Calculated density, formation energy, net spin moment per atom and volume per atom across crystals that contain nickel

Calculations with PBEsol in Quantum ESPRESSO 7.5 supplied the density, formation energy, net spin moment per atom and volume per atom shown here for 10 crystals that contain nickel.

| crystal | density (g/cm³) | formation energy (eV/atom) | net moment per atom (μB) | volume per atom (Å³) |
|---|---|---|---|---|
| Fe2Ni (CdI2 type) | 8.6 | 0.05 | 1.931 | 11.00 |
| Fe2Co3Ni3 (P4mm) | 9.1 | -0.04 | 1.492 | 10.57 |
| Mn2CdNi4Si (R-3m) | 8.3 | -0.17 | 0.987 | 12.07 |
| MnNiBr4 (P4/nbm) | 5.2 | -0.42 | 0.500 | 22.88 |
| Ni3PdPt4 (P4mm) | 16.6 | -0.03 | 0.437 | 13.33 |
| TiZn2Ni2SiO8 (Imm2) | 5.4 | -1.83 | 0.286 | 9.93 |
| Ti2ZnNiO6 (R3) | 5.2 | -2.31 | 0.200 | 10.01 |
| NiAgO2 (P6_3/mmc) | 7.4 | -0.63 | 0.171 | 11.12 |
| InNi3 (Pmmm) | 9.6 | 0.00 | 0.114 | 12.55 |
| LiFeNi3AgO8 (R3m) | 5.7 | -0.99 | 0.009 | 9.90 |

Crystals that contain oxygen, 4 in all, reach a mean density of 5.9 g/cm³. The remaining ones come to 9.6 g/cm³. Crystals with a higher density mostly have a higher formation energy as well, though not without exceptions. Consider Ni3PdPt4 and Fe2Ni. Although the density of Ni3PdPt4 is higher (16.6 g/cm³ against 8.6 g/cm³), its formation energy is lower: -0.03 eV/atom against 0.05 eV/atom. LiFeNi3AgO8 is another exception: its density is higher than that of MnNiBr4 (5.7 g/cm³ vs. 5.2 g/cm³), yet its formation energy is lower (-0.99 eV/atom vs. -0.42 eV/atom).